### Band gap and effective electron mass computed for crystals of four elements

7 crystals of four elements were calculated with r2SCAN+D3(BJ)-ATM in the unnamed code. The table gives their band gap and effective electron mass. The calculations used structures previously relaxed with PBEsol.

| crystal | structure | band gap (eV) | electron mass (mₑ) |
|---|---|---|---|
| ZrHf2Ge3N8 | P1 | 2.646 | 1.324 |
| ZrHf2Sn3N8 | P1 | 1.539 | 0.290 |
| MgZnHgTe3 | C222 | 1.215 | 0.113 |
| ZrHf2Si3N8 | P1 | 3.099 | 1.042 |
| Li2VAlO4 | Pmmn | 0.736 | 4.900 |
| MgZnHgTe3 | C222_1 | 1.380 | 0.124 |
| SrCaAsI | Pmm2 | 1.101 | 0.325 |

The band gap ranges from 0.736 eV for Li2VAlO4 to 3.099 eV for ZrHf2Si3N8. No clear relation between effective electron mass and band gap appears in this table.

Averaged over the 3 crystals that contain zirconium, the band gap is 2.428 eV. The remaining entries average 1.108 eV. Replacing one element by its heavier group neighbours lowers the band gap each time: ZrHf2Si3N8 3.099 eV, ZrHf2Ge3N8 2.646 eV, ZrHf2Sn3N8 1.539 eV.